Calculated density of states near the Fermi level and work function of films with (010) faces

For each of 6 films with (010) faces, the table gives the density of states near the Fermi level and work function as calculated with PBE in CP2K 2026.2.

```
crystal,crystal structure,film,DOS within 0.2 eV of the Fermi level (states/eV per atom),work function (eV)
V2C(010),Pbcn,5.7 Å,1.05,3.520
Hf2TiNi3(010),–,"15 Å, Ti at the surface",0.89,4.009
InSn(010),Cmme,4.6 Å,0.75,4.126
Zr3Pt2Si5(010),–,"10 Å, Pt at the surface",0.46,5.114
NbWSi4(010),–,"12 Å, Si at the surface",0.45,4.411
W3Si5Ge(010),Imm2,19.5 Å,0.36,5.013
```

- Of the crystals listed, V2C(010) has the highest density of states near the Fermi level (1.05 states/eV per atom) and W3Si5Ge(010) the lowest (0.36 states/eV per atom).
- Crystals with a larger work function tend to have a lower density of states near the Fermi level.
- Counter to this, Zr3Pt2Si5(010) combines a larger work function than NbWSi4(010) (5.114 eV against 4.411 eV) with a higher density of states near the Fermi level (0.46 states/eV per atom against 0.45 states/eV per atom).
- Crystals that contain silicon (3 in the table) average 0.42 states/eV per atom in density of states near the Fermi level, against 0.90 states/eV per atom for the others.